**Films with (11-20) faces: band gap and ionisation energy from calculation**

The band gap and ionisation energy shown for these 8 films with (11-20) faces are calculated values, obtained with HSE06 in Quantum ESPRESSO. The structures themselves come from an earlier relaxation with r2SCAN.

| crystal | crystal structure | film | band gap (eV) | ionisation energy (eV) |
|---|---|---|---|---|
| CaZn2P2(11-20) | P-3m1 | 4.0 Å | 2.38 | 4.94 |
| YH2Cl(11-20) | P6/mmm | 3.8 Å | 4.04 | 6.85 |
| AlBN2(11-20) | P3m1 | 7.1 Å | 3.62 | 5.63 |
| TiSi3C4(11-20) | P3m1 | 6.3 Å | 1.95 | 5.37 |
| SrZrO2(11-20) | R3m | 5.5 Å | 0.30 | 2.72 |
| B2PN(11-20) | R3m | 5.8 Å | 2.07 | 5.94 |
| Al2O3(11-20) | R3m | 9.0 Å | 5.07 | 7.75 |
| Al2PN(11-20) | P3m1 | 5.2 Å | 2.30 | 5.86 |

At the top stands Al2O3(11-20), whose band gap of 5.07 eV is the largest in the table. At the other end lies SrZrO2(11-20), at 0.30 eV. A larger band gap generally goes with a higher ionisation energy here, although individual crystals may not follow it. One pair that goes against it is CaZn2P2(11-20) and B2PN(11-20). Although CaZn2P2(11-20) has the larger band gap, 2.38 eV compared with 2.07 eV, its ionisation energy of 4.94 eV is lower than the 5.94 eV of B2PN(11-20).